The table below gives the density of states near the Fermi level, volume per atom and density for 7 crystals of three elements, all of them calculated with optB88-vdW in SIESTA.

| crystal | structure | DOS within 0.2 eV of the Fermi level (states/eV per atom) | volume per atom (Å³) | density (g/cm³) |
|---|---|---|---|---|
| PtReTe4 | P2/m | 0.68 | 27.1 | 9.114 |
| LaFeGe3 | I4mm | 0.54 | 19.4 | 7.062 |
| Ni3Sn2Sb2 | C2/m | 0.46 | 19.0 | 8.184 |
| AlCuAg | P3m1 | 0.30 | 15.4 | 7.143 |
| ZrHf2C3 | I4/mmm | 0.13 | 12.8 | 10.491 |
| LiNb2O5 | Cmmm | 0.21 | 12.4 | 4.583 |
| TaWN2 | P-6m2 | 0.44 | 10.7 | 15.227 |

On the whole, the volume per atom rises with the density of states near the Fermi level: where the density of states near the Fermi level is higher, the volume per atom is mostly larger too. The trend breaks down for TaWN2 relative to ZrHf2C3. Its density of states near the Fermi level is higher, at 0.44 states/eV per atom against 0.13 states/eV per atom, but its volume per atom is smaller, at 10.7 Å³ against 12.8 Å³. In this set, the volume per atom is largest for PtReTe4 and smallest for TaWN2, at 27.1 Å³ and 10.7 Å³ respectively.